The table lists the mean nearest-neighbour distance, static permittivity and refractive index of 9 crystals that contain nitrogen, calculated with PBE in ABINIT.

```
crystal	structure	mean nearest-neighbour distance (Å)	static relative permittivity	long-wavelength refractive index
YScInN3	P3m1	2.3316	51.79	3.1
ScInN2	R-3m	2.2868	49.95	3.0
LiMgN	half-Heusler	2.1691	10.70	2.3
ScAl2InN4	P3m1	1.9622	11.15	2.4
AlN	zinc blende	1.9066	8.45	2.1
Al5GaN6	P31m	1.9065	8.94	2.2
AlB2N3	Imm2	1.6207	8.90	2.2
KNO3	R3m	1.5840	5.07	1.5
BN	wurtzite	1.5672	6.81	2.1
```

A higher refractive index mostly goes with a higher static permittivity. A mean static permittivity of 37.63 holds for the 3 crystals that contain indium, and one of 8.14 for the others. The static permittivity ranges from 5.07 for KNO3 to 51.79 for YScInN3.